Computed density of states near the Fermi level and work function of selected films with (100) faces

This table collects calculated density of states near the Fermi level and work function for 8 films with (100) faces. All values come from PBEsol calculations carried out in CP2K 2026.2. Before these calculations, the structures were relaxed with PBE.

| crystal | crystal structure | film | DOS within 0.2 eV of the Fermi level (states/eV per atom) | work function (eV) |
|---|---|---|---|---|
| LiTiO2(100) | I4_1/amd | 6.1 Å | 0.24 | 2.600 |
| CuAg2Sn(100) | Pmn2_1 | 7.1 Å | 0.32 | 4.577 |
| Cu5Pd(100) | C2/m | 12.7 Å | 0.36 | 4.932 |
| Ni2RuSi6(100) | I4/mmm | 7.8 Å | 0.43 | 4.870 |
| AlNiCu(100) | Imm2 | 9.7 Å | 0.51 | 4.500 |
| Nb2TeC(100) | Imm2 | 8.0 Å | 0.61 | 4.367 |
| TaMoN(100) | P4/nmm | 4.6 Å | 0.71 | 4.224 |
| IrO2(100) | rutile | 9.1 Å | 0.76 | 6.372 |

The density of states near the Fermi level and the work function show no clear relation in this table.